Calculated substitution energy and change in volume per atom of boron-doped crystals

All values in the table are calculated. They cover the substitution energy and change in volume per atom of 13 boron-doped crystals and come from PET-OMat-S runs in UPET.

```
crystal   crystal structure                                                              defect  substitution energy (eV)  change in volume (%)
Ge3C                   P3m1                                           B-doped, cell of 36 atoms                      -1.7                -0.200
Si2GeC                 P3m1                                           B-doped, cell of 36 atoms                      -1.2                 0.687
MgC2                 I4/mmm                                           B-doped, cell of 24 atoms                       1.5                 0.197
Si6Ge5Sn               P3m1                                           B-doped, cell of 36 atoms                       0.8                -2.335
Zr5Sn2C3               R-3m                                           B-doped, cell of 30 atoms                       0.9                 0.771
HfTa2C3                Immm  B-doped, −1.5% biaxial strain in the (001) plane, cell of 30 atoms                       0.5                 0.252
ZrSiO4             I4_1/amd                                           B-doped, cell of 48 atoms                       3.1                -1.301
TaNbN                  P31m                                           B-doped, cell of 27 atoms                       1.8                 1.265
TaSi5C6                P3m1                                           B-doped, cell of 48 atoms                       1.8                 1.028
Zn3Cd2S5                R3m                                           B-doped, cell of 30 atoms                       2.9                -2.812
FeSe3C                 R-3c                                           B-doped, cell of 30 atoms                      -2.0                -0.014
Si2SnN4              P2_1/m                                           B-doped, cell of 28 atoms                       2.8                -2.254
W3MoN4                   Cm                                           B-doped, cell of 24 atoms                      -0.9                 0.724
```

At the top end, B-doped ZrSiO4 reaches a substitution energy of 3.1 eV, and at the bottom end B-doped FeSe3C has -2.0 eV. We see no obvious link between change in volume per atom and substitution energy in this set.